I calculated the density of states near the Fermi level, density, mean nearest-neighbour distance and maximum atomic spin moment of 12 crystals that contain cadmium with PBEsol, using the unnamed code, and collected the results in the following table.

```
crystal              DOS within 0.2 eV of the Fermi level (states/eV per atom)  density (g/cm³)  mean nearest-neighbour distance (Å)  max. spin moment of an atom (μB)
VCd3 (I4/mmm)                                                             0.80             8.44                                 2.96                               2.6
Ca3Ce3CdPb (R-3m)                                                         2.66             6.21                                 3.37                               0.8
MnCd4Te4Se (R3m)                                                          0.02             5.66                                 2.72                               4.4
LiDy4MnCd2 (R-3m)                                                         3.98             7.98                                 3.09                               4.6
ZnCd2CuO4 (P3m1)                                                          0.47             6.37                                 2.03                               0.3
CdCu2SnO4 (P-3m1)                                                         0.43             6.09                                 1.89                               0.2
LuVCd (I4mm)                                                              1.00             9.10                                 2.94                               2.5
Cd2Co3Ni3N2 (Pmmm)                                                        0.84             9.24                                 2.04                               0.9
Cd2Co3Ni3N2 (P4mm)                                                        0.65             9.23                                 2.05                               1.0
CeCdPd (P-62m)                                                            2.73             9.14                                 2.87                               0.5
VCdO3 (P4mm)                                                              0.49             5.88                                 1.90                               0.3
Cd2Co3Ni3N2 (P-4m2)                                                       0.85             9.21                                 2.05                               1.0
```

Crystals with a larger mean nearest-neighbour distance tended to have a larger maximum atomic spin moment as well. This did not hold for Ca3Ce3CdPb and MnCd4Te4Se. The mean nearest-neighbour distance of Ca3Ce3CdPb was larger, 3.37 Å against 2.72 Å, yet its maximum atomic spin moment was smaller, 0.8 μB against 4.4 μB. Another exception was CeCdPd compared with Cd2Co3Ni3N2 (P4mm). With 2.87 Å, CeCdPd had the larger mean nearest-neighbour distance (against 2.05 Å for Cd2Co3Ni3N2 (P4mm)), yet we obtained a smaller maximum atomic spin moment for CeCdPd, 0.5 μB against 1.0 μB. LiDy4MnCd2 had the largest maximum atomic spin moment of all the crystals, 4.6 μB, whereas the maximum atomic spin moment of CdCu2SnO4 was the smallest, 0.2 μB.